Table lists 20 crystals of space group R3m with formation energy, density and mean nearest-neighbour distance, calculated with PET-OMAD-S in UPET 0.3.1. Mean atomic mass is not a calculated result. It follows from the formula.

| crystal | mean atomic mass (u) | formation energy (eV/atom) | density (g/cm³) | mean nearest-neighbour distance (Å) |
|---|---|---|---|---|
| Pb5Te2Se2S | 148 | -0.46 | 8.262 | 3.060 |
| BiSb3 | 144 | 0.00 | 7.686 | 2.966 |
| Cd2SnPb2Te5 | 140 | -0.31 | 7.673 | 3.091 |
| ZrNbC | 65 | -0.58 | 7.117 | 2.209 |
| Si3Sn2Pb3 | 118 | 0.33 | 6.356 | 2.678 |
| Ga4InN5 | 46 | -0.44 | 6.324 | 1.958 |
| In2AsN | 80 | 0.12 | 6.199 | 2.291 |
| Zn4Te3Se | 90 | -0.45 | 5.649 | 2.556 |
| In7As5P2 | 89 | -0.19 | 5.366 | 2.596 |
| ZnInPTe | 85 | -0.30 | 5.277 | 2.460 |
| Zn2TeS | 73 | -0.54 | 5.133 | 2.399 |
| Sc2GaInN4 | 41 | -0.98 | 4.972 | 2.042 |
| Zn3Cd2TeS4 | 68 | -0.61 | 4.916 | 2.401 |
| BaSiGe | 79 | -0.35 | 4.791 | 2.805 |
| Ga5SbAsP3 | 64 | -0.29 | 4.789 | 2.395 |
| Zn4CdSeS4 | 58 | -0.73 | 4.634 | 2.355 |
| SiSn | 73 | 0.14 | 4.531 | 2.593 |
| Ca2Zn3Te3Se2 | 82 | -0.84 | 4.476 | 2.666 |
| Cs4SnTe3S | 118 | -0.86 | 4.316 | 3.075 |
| MgSiGe | 42 | -0.04 | 3.527 | 2.577 |

Where the mean nearest-neighbour distance is larger, the mean atomic mass is mostly higher too. Exception: MgSiGe has the larger mean nearest-neighbour distance (2.577 Å vs 2.291 Å for In2AsN), but its mean atomic mass is lower (42 u vs 80 u).

BaSiGe and Zn4Te3Se also go against the trend: BaSiGe has the larger mean nearest-neighbour distance (2.805 Å vs. 2.556 Å), but its mean atomic mass is lower (79 u vs. 90 u). Zn4Te3Se and MgSiGe: nearly equal mean nearest-neighbour distance (2.556 Å, 2.577 Å), clearly different mean atomic mass (90 u, 42 u). Range of mean nearest-neighbour distance: from 1.958 Å for Ga4InN5 to 3.091 Å for Cd2SnPb2Te5.